For 10 point defects in crystals that contain iron, the maximum atomic spin moment and density of states near the Fermi level were calculated with PBEsol in SIESTA and are given in the table. Before these calculations, each structure was relaxed with PBE.

```
crystal	crystal structure	defect	max. spin moment of an atom (μB)	DOS within 0.4 eV of the Fermi level (states/eV per atom)
Li3FeN2	Ibam	Ag-doped, cell of 24 atoms	1.18	0.399
CdFeO2	R-3m	Cd vacancy, cell of 27 atoms	3.81	0.484
FeMoAs2	Pmn2_1	25% W	2.01	0.699
Fe4PdPt3	Cmmm	8.33% Ni	2.96	0.753
FeSn	P6/mmm	Sb-doped, cell of 36 atoms	2.10	0.790
Fe7Co	Im-3m	Fe-on-Co antisite, cell of 32 atoms	2.45	0.805
HfFe2	cubic Laves	Mo-doped, cell of 24 atoms	1.93	0.806
FeNi	P4mm	25% Al	2.68	0.817
TaFeNiPt	P4mm	12.5% Pd	2.93	0.939
FeSe	NiAs type	Bi-doped, cell of 32 atoms	2.67	1.156
```

Of all entries, Bi-doped FeSe has the highest density of states near the Fermi level, at 1.156 states/eV per atom, and Ag-doped Li3FeN2 the lowest, at 0.399 states/eV per atom. Sorting by density of states near the Fermi level gives no recognisable order in maximum atomic spin moment.